### Table of density of states near the Fermi level, maximum shift of a host atom and outward shift of the neighbours for point defects in crystals that contain boron

The table below gives the density of states near the Fermi level, maximum shift of a host atom and outward shift of the neighbours of 6 point defects in crystals that contain boron, calculated with PBEsol in VASP.

| crystal | crystal structure | defect | DOS within 0.4 eV of the Fermi level (states/eV per atom) | max. shift of a host atom (Å) | mean outward shift of neighbours (Å) |
|---|---|---|---|---|---|
| ScRuB | P-62m | Sc vacancy, cell of 26 atoms | 0.617 | 0.230 | -0.1 |
| NbFeB | P-62m | Fe vacancy, cell of 26 atoms | 0.581 | 0.105 | 0.0 |
| MnB2 | P6/mmm | B vacancy, cell of 23 atoms | 0.340 | 0.056 | -0.1 |
| NbB2 | P6/mmm | B vacancy, cell of 23 atoms | 0.273 | 0.020 | 0.0 |
| TaB2 | P6/mmm | B vacancy, cell of 23 atoms | 0.259 | 0.028 | 0.0 |
| AlB2PN2 | Imm2 | B vacancy (next to 4 N), cell of 29 atoms | 0.079 | 0.443 | 0.4 |

Where the outward shift of the neighbours is larger, the density of states near the Fermi level is generally lower. Compare the Fe vacancy in NbFeB with the B vacancy in MnB2: the outward shift of the neighbours is 0.0 Å for the Fe vacancy in NbFeB and -0.1 Å for the B vacancy in MnB2, so larger for the Fe vacancy in NbFeB, whereas the density of states near the Fermi level of the Fe vacancy in NbFeB, 0.581 states/eV per atom, is higher than that of the B vacancy in MnB2, 0.340 states/eV per atom. The density of states near the Fermi level ranges from 0.079 states/eV per atom for the B vacancy in AlB2PN2 to 0.617 states/eV per atom for the Sc vacancy in ScRuB.